Crystals with the rock-salt structure: Poisson's ratio and lattice parameter a

This table holds calculated Poisson's ratio and lattice parameter a for 9 crystals with the rock-salt structure. The method was PBE, run in GPAW.

| crystal | Poisson's ratio | a (Å) |
|---|---|---|
| InN | 0.25 | 4.70 |
| SrSe | 0.23 | 6.30 |
| CdSe | 0.30 | 5.73 |
| ZrN | 0.24 | 4.58 |
| ScBi | 0.28 | 6.03 |
| YN | 0.20 | 4.90 |
| BaSe | 0.25 | 6.67 |
| CeS | 0.26 | 5.69 |
| InP | 0.29 | 5.53 |

These crystals show no clear relation between lattice parameter a and Poisson's ratio. The mean Poisson's ratio is 0.23 for the 3 crystals that contain nitrogen, and 0.27 for the rest.